We have now calculated the volume per atom and density for 14 crystals of space group P4/mmm that contain beryllium, using PBE in VASP, and the results are collected in the table.

| crystal | volume per atom (Å³) | density (g/cm³) |
|---|---|---|
| LiBe4 | 14.9 | 0.961 |
| Be3Te | 13.8 | 4.636 |
| Be2Ir | 12.6 | 9.229 |
| Be2N | 10.8 | 1.645 |
| CsBe3Ag | 27.4 | 3.246 |
| K2Be2Pt | 26.9 | 3.593 |
| Y2Be2Pb | 22.9 | 5.858 |
| Mg2BeSeO2 | 12.0 | 3.888 |
| SrTaBe4 | 20.6 | 4.085 |
| Be3B2Cl3 | 16.0 | 2.007 |
| Be3Al5 | 13.6 | 2.479 |
| ZnBe2Se3 | 26.6 | 3.333 |
| Zr2BeS4 | 23.9 | 3.171 |
| BeGa3 | 16.2 | 5.581 |

Put side by side, the volume per atom and density values show no clear pattern. Throughout, density means mean atomic mass over volume per atom. In units of u and Å³ this ratio is converted to g/cm³ with a factor of 1.6605.